Using the unnamed code with PBEsol, I calculated the net spin moment per atom and density of 16 crystals of two elements, as listed below.

```
crystal,net moment per atom (μB),density (g/cm³)
TaCo2 (P6_3/mmc),0.13,13.5
Cd13Fe (C2/m),0.13,9.0
PaCl4 (I4_1/amd),0.20,4.8
CoS2 (Pa-3),0.27,5.2
TiAu (WC type),0.33,12.3
CoPd8 (I4/mmm),0.54,11.8
Ni3Pd (P6_3/mmc),0.59,10.2
LuCo2 (cubic Laves),0.60,11.6
V2O3 (Ia-3),0.80,5.0
Fe4B3 (C2/c),0.88,7.4
Mo2F5 (C2/c),1.00,4.4
GdCu5 (P6/mmm),1.20,9.1
FeNi (Fmmm),1.57,8.8
FeCo6 (R-3m),1.71,9.2
GdPt3 (Cu3Au type),1.76,18.1
GdFe5 (P6/mmm),2.64,8.9
```

I could not see any clear link between the density and the net spin moment per atom in these results. Taking only the 3 crystals that contain gadolinium, I got a mean net spin moment per atom of 1.87 μB. The others gave a mean of 0.67 μB. A close pair in density was FeNi and GdFe5, at 8.8 g/cm³ and 8.9 g/cm³. Their net spin moment per atom was not close at all: 1.57 μB and 2.64 μB.